The table lists the gap between filled and empty levels and maximum shift of a host atom of 15 silicon interstitials. All values were calculated with PBE in VASP 6.6.1.

```
crystal,crystal structure,defect,gap between filled and empty levels (eV),max. shift of a host atom (Å)
Ga2SiO5,Pnma,"Si interstitial, cell of 33 atoms",0.9,0.905
SiGe5,P3m1,"Si interstitial, cell of 25 atoms",0.0,1.542
Si4SnC5,P3m1,"Si interstitial, cell of 31 atoms",0.0,0.329
SiO2,C2,"Si interstitial, cell of 25 atoms",3.0,1.535
Si5Ge,P3m1,"Si interstitial, cell of 25 atoms",0.0,0.156
Zr2SiGeO8,I-4,"Si interstitial, cell of 25 atoms",1.3,1.509
Si4Ge3Sn,Pm,"Si interstitial, +0.75% biaxial strain in the (100) plane, cell of 33 atoms",0.0,0.069
Si2GeN4,I-42d,"Si interstitial, cell of 29 atoms",0.6,0.581
Si3Ge3N8,R3,"Si interstitial, cell of 29 atoms",1.7,0.664
Si3N4,P31c,"Si interstitial, cell of 29 atoms",0.8,0.285
SiS2,I-42d,"Si interstitial, cell of 31 atoms",1.4,1.004
SiGe,Cm,"Si interstitial, cell of 37 atoms",0.0,0.180
Si5Ge2Sn,R3m,"Si interstitial, cell of 33 atoms",0.0,0.115
SiGe2Sn,P-4m2,"Si interstitial, cell of 33 atoms",0.0,0.169
Si,diamond,"Si interstitial, cell of 55 atoms",0.0,0.088
```

Of all the crystals, the Si interstitial in SiGe5 has the largest maximum shift of a host atom (1.542 Å). The Si interstitial in Si4Ge3Sn has the smallest maximum shift of a host atom (0.069 Å). There is a trend in the table. Crystals with a larger gap between filled and empty levels tend to have a larger maximum shift of a host atom. Compare the Si interstitial in Si3N4 with the Si interstitial in SiGe5. The gap between filled and empty levels is larger for the Si interstitial in Si3N4 (0.8 eV) than for the Si interstitial in SiGe5 (0.0 eV). But the maximum shift of a host atom of the Si interstitial in Si3N4 (0.285 Å) is smaller than that of the Si interstitial in SiGe5 (1.542 Å). Of the crystals in the table, 3 contain oxygen. On average, their maximum shift of a host atom is 1.316 Å. For the remaining ones it is 0.432 Å.